### Calculated density and volume per atom of crystals of space group Pm

For 12 crystals of space group Pm, the density and volume per atom listed here were obtained from calculations with PET-OMAD-S+D3(BJ), carried out in UPET. Unlike the other columns, the mean atomic mass requires no calculation, being fixed by the formula.

| crystal | mean atomic mass (u) | density (g/cm³) | volume per atom (Å³) |
|---|---|---|---|
| Al7BN8 | 19 | 3.3 | 9.720 |
| ZrSi7C8 | 24 | 3.7 | 10.836 |
| Si5PbN8 | 33 | 4.9 | 11.165 |
| ScAl3Ga4N8 | 32 | 4.8 | 11.169 |
| GeSn5N8 | 56 | 6.1 | 15.132 |
| Mo4TeSe4S3 | 77 | 7.0 | 18.227 |
| WMoTeSe2S | 100 | 8.5 | 19.377 |
| Mg3Zn2Cd3S8 | 50 | 3.8 | 21.801 |
| BiSb6AsSe12 | 98 | 6.6 | 24.619 |
| AlInSbAs | 85 | 5.1 | 27.556 |
| Hg4Te2SeS | 146 | 8.4 | 28.976 |
| MgZn2CdTe4 | 97 | 5.4 | 29.648 |

The volume per atom ranges from 9.720 Å³ for Al7BN8 to 29.648 Å³ for MgZn2CdTe4. As a rule, the volume per atom and the mean atomic mass rise together in this table, although individual crystals may depart from this. An exception is found in AlInSbAs and WMoTeSe2S. The volume per atom of AlInSbAs is larger (27.556 Å³ against 19.377 Å³), but its mean atomic mass, at 85 u, is lower than that of WMoTeSe2S, at 100 u. Another departure concerns Mg3Zn2Cd3S8 and Mo4TeSe4S3. Although Mg3Zn2Cd3S8 possesses the larger volume per atom of the two, 21.801 Å³ as opposed to 18.227 Å³, its mean atomic mass of 50 u is lower than that of Mo4TeSe4S3, which is 77 u. Of the crystals listed, 4 contain nitrogen. Their mean volume per atom is 11.796 Å³, compared with 22.630 Å³ for the others.